# Selected crystals of space group R3m: calculated formation energy, volume per atom and density

The table lists the formation energy, volume per atom and density of 15 crystals of space group R3m, calculated with PET-OMAD-S in UPET. The column of mean atomic mass is obtained directly from the composition.

```
crystal      mean atomic mass (u)  formation energy (eV/atom)  volume per atom (Å³)  density (g/cm³)
ZnHg6Te6Se                  151.0                     -0.1641                 32.87             7.63
Zn2BeHg2Te5                 117.9                     -0.2367                 29.36             6.67
BiSbSe3                     113.5                      0.0083                 25.59             7.37
ZnHg2PbS4                   100.2                     -0.3420                 25.45             6.54
Cs4SnTeS3                    97.1                     -0.9574                 39.87             4.04
SiGe2Sn5                     95.9                      0.0720                 29.62             5.37
CdHgS2                       94.3                     -0.4083                 25.02             6.26
Li4GaAu2Pb                   87.3                     -0.4528                 16.24             8.93
In4TeSeC2                    86.2                      0.4133                 23.11             6.20
Cd3PbS4                      84.1                     -0.5361                 26.85             5.20
InAgSeS                      83.4                     -0.3532                 20.39             6.79
Mg4Te3Se                     69.9                     -0.9074                 31.42             3.69
Ti3VWC5                      43.8                     -0.6748                  9.72             7.49
GaN                          41.9                     -0.6085                 11.38             6.11
ZnGeN2                       41.5                     -0.1570                 11.50             6.00
```

A higher mean atomic mass mostly goes with a larger volume per atom in these crystals. The trend does not hold for ZnHg2PbS4 relative to Mg4Te3Se: mean atomic mass 100.2 u against 69.9 u, volume per atom 25.45 Å³ against 31.42 Å³. The crystal with the higher mean atomic mass thus has the smaller volume per atom.

A further exception is Zn2BeHg2Te5. Its mean atomic mass of 117.9 u is higher than the 97.1 u of Cs4SnTeS3, yet its volume per atom of 29.36 Å³ is smaller than the 39.87 Å³ of Cs4SnTeS3. The volume per atom is largest for Cs4SnTeS3 and smallest for Ti3VWC5, at 39.87 Å³ and 9.72 Å³ respectively. For the 5 members that contain tellurium, the mean volume per atom is 31.33 Å³. For all other members it is 20.18 Å³.